Using GPAW at the LDA level, we computed the lattice parameter b, lattice parameter a and minimum direct gap of 9 crystals of space group Cmm2 that contain oxygen. The table collects these results.

| crystal | b (Å) | a (Å) | minimum direct gap (eV) |
|---|---|---|---|
| SiGe2SnO8 | 6.2917 | 6.194 | 2.0 |
| HfSiGe2O8 | 6.3463 | 6.222 | 2.4 |
| SiGeSn2O8 | 6.3544 | 6.339 | 1.8 |
| ZrSiGe2O8 | 6.3573 | 6.220 | 2.4 |
| HfGe2SnO8 | 6.4833 | 6.438 | 2.0 |
| TiGeSn2O8 | 6.4931 | 6.491 | 2.1 |
| Hf2GeSnO8 | 6.6103 | 6.596 | 2.6 |
| ZrGeSn2O8 | 6.6138 | 6.570 | 2.1 |
| Zr2GeSnO8 | 6.6155 | 6.598 | 2.6 |

No crystal in the table exceeds Zr2GeSnO8 in lattice parameter b (6.6155 Å), and none falls below SiGe2SnO8 (6.2917 Å). Compare the lattice parameter a with the lattice parameter b: where one is larger, the other is usually larger too. A counterexample is found in HfSiGe2O8 and ZrSiGe2O8: 6.222 Å against 6.220 Å in lattice parameter a, so HfSiGe2O8 has the larger lattice parameter a, but 6.3463 Å against 6.3573 Å in lattice parameter b, so its lattice parameter b is smaller. Split the table into the 4 crystals that contain silicon and the rest. The mean lattice parameter b is 6.3374 Å in the first group and 6.5632 Å in the second.